This table gives elastic constants C13 for 7 crystals that contain calcium. The values are not measured. They were calculated with PET-MAD-S 1.6, using UPET. Only the mean atomic mass does not come from the calculations. It is computed from the formula.

```
crystal      structure  mean atomic mass (u)  C13 (GPa)
CaCd2SbP          P3m1                  83.5      29.16
Ca2BiCl           P3m1                  81.1      19.60
Ca3Hf3Si2C2      P-4m2                  73.6      40.53
Ca2SbCl           P3m1                  59.3      20.02
Ca2AsCl           P3m1                  47.6      22.58
Ca2PCl            P3m1                  36.6      24.42
CaMgS2          P4/mmm                  32.1      30.62
```

- For these crystals, the elastic constant C13 and the mean atomic mass are not related in any obvious way.
- Of all crystals in the table, Ca3Hf3Si2C2 has the highest elastic constant C13 and Ca2BiCl the lowest.
- Averaged over the 4 crystals that contain chlorine, the elastic constant C13 is 21.66 GPa. Averaged over the rest, it is 33.44 GPa.
- Consider the series Ca2PCl 24.42 GPa, Ca2AsCl 22.58 GPa, Ca2SbCl 20.02 GPa, Ca2BiCl 19.60 GPa. One element is replaced by the next one down the same group, and each time the elastic constant C13 decreases.